For 11 point defects in crystals that contain nitrogen, we calculated the density of states near the Fermi level and defect formation energy with r2SCAN, using GPAW, and the results are collected in the table below.

```
crystal,crystal structure,defect,DOS within 0.4 eV of the Fermi level (states/eV per atom),defect formation energy (eV)
ZrHfCN,R3m,"Zr vacancy, cell of 27 atoms",0.16,5.107
ZrTiCN,R3m,"Ti vacancy, cell of 27 atoms",0.20,5.746
Ti3CN2,P-3m1,"Ti vacancy (next to 3 C and 3 N), cell of 23 atoms",0.23,5.326
TaNbCN,R3m,"O interstitial, cell of 29 atoms",0.29,0.468
TaNbN2,P-3m1,"N interstitial, cell of 37 atoms",0.32,2.733
ZrHfTiN3,P3m1,"Zr-on-Ti antisite, cell of 24 atoms",0.33,0.024
Zr2HfTiN4,Pmm2,"Zr vacancy (site 2 of 2), cell of 31 atoms",0.34,2.907
HfTiN2,P4/mmm,"N interstitial, cell of 33 atoms",0.35,2.532
TaNbN,P31m,"O interstitial, cell of 28 atoms",0.39,-1.570
ZrTiN2,Amm2,"N vacancy (site 2 of 6), cell of 23 atoms",0.42,3.369
Ti8N5,P-4m2,"C interstitial, cell of 27 atoms",0.54,-1.920
```

In general, the defect formation energy is lower where the density of states near the Fermi level is higher, although the trend is not strict. Compare the N vacancy in ZrTiN2 with the O interstitial in TaNbCN. The density of states near the Fermi level is higher for the N vacancy in ZrTiN2 (0.42 states/eV per atom against 0.29 states/eV per atom), but the defect formation energy of the N vacancy in ZrTiN2 is higher (3.369 eV against 0.468 eV). The mean density of states near the Fermi level is 0.22 states/eV per atom among the 4 crystals that contain carbon and 0.38 states/eV per atom among the rest.

The defects are neutral, and their energies refer to atoms exchanged with the pure elements.